Calculated minimum optical phonon frequency and mean nearest-neighbour distance of crystals of space group I4mm that contain oxygen

For 9 crystals of space group I4mm that contain oxygen, the table gives the minimum optical phonon frequency and mean nearest-neighbour distance as we calculate them with PET-OMat-S, using UPET.

```
crystal,min. optical phonon at Γ (cm⁻¹),mean nearest-neighbour distance (Å)
BaHfNiO4,-36.5,2.0952
Ca3VSbO7,-63.4,2.0595
TiWO5,-178.9,1.8773
NaYVO4,-82.8,2.0019
HfWO5,-169.4,1.8951
SrCeAlO4,113.0,2.0797
SrVZnO4,-104.8,1.9198
SrLaAlO4,112.9,2.0989
VWO5,-556.2,1.8606
```

- The mean nearest-neighbour distance ranges from 1.8606 Å for VWO5 to 2.0989 Å for SrLaAlO4.
- Crystals with a larger mean nearest-neighbour distance mostly have a higher minimum optical phonon frequency as well.
- The tendency does not hold for BaHfNiO4 and SrCeAlO4. Although BaHfNiO4 has the larger mean nearest-neighbour distance of the two, 2.0952 Å against 2.0797 Å, its minimum optical phonon frequency of −36.5 cm⁻¹ is lower than the 113.0 cm⁻¹ of SrCeAlO4.

We list imaginary phonon frequencies as negative numbers in the table. Where one appears, the structure is not stable in this form.